# Results for crystals that contain lead: density and mean nearest-neighbour distance

Below are 14 crystals that contain lead with their density and mean nearest-neighbour distance. The values come from calculations with PBE, run in VASP. The mean atomic mass comes from the chemical formula, not from the calculations.

```
crystal	mean atomic mass (u)	density (g/cm³)	mean nearest-neighbour distance (Å)
BaGe2PbO6 (P4/mmm)	58.58	7.95	2.1229
Na2Pb6BiSbO12 (R-3)	82.36	8.43	2.2004
MgPb2TeO6 (Fm-3m)	66.23	8.36	2.1423
Pb5P (R32)	177.83	10.21	3.4113
MoPb2O5 (C2/m)	73.79	6.59	1.9916
CsRbPb2Br6 (P4/mmm)	111.22	4.28	3.2373
Rh6GePb (P-6m2)	112.16	12.18	2.7310
SnPb6S7 (R-3m)	113.31	7.02	2.9871
Sn2Pb2SeS3 (P4/mmm)	103.37	6.38	2.9912
BaSn2PbO6 (P4/nbm)	67.79	7.83	2.2182
CaZrNbPbO6 (F-43m)	52.74	6.32	2.1998
ScTaGe3Pb (C2)	108.50	9.37	2.7817
Cd2PbSe2S (Imm2)	103.67	5.40	2.6621
Na2In3Pb3 (Pmmm)	126.50	7.39	3.3966
```

At 3.4113 Å, the mean nearest-neighbour distance of Pb5P is the largest here. The mean nearest-neighbour distance of MoPb2O5, 1.9916 Å, is the smallest. Most pairs of crystals follow one pattern. The one with the higher mean atomic mass also has the larger mean nearest-neighbour distance. This does not hold for MoPb2O5 and CaZrNbPbO6. MoPb2O5 has the higher mean atomic mass of the two, 73.79 u against 52.74 u. Its mean nearest-neighbour distance of 1.9916 Å is smaller than the 2.1998 Å of CaZrNbPbO6. The volumes here come from PBE. They are usually slightly larger than measured, and the densities slightly lower. These calculations do not tell whether each crystal can be made. Some of them exist only on paper.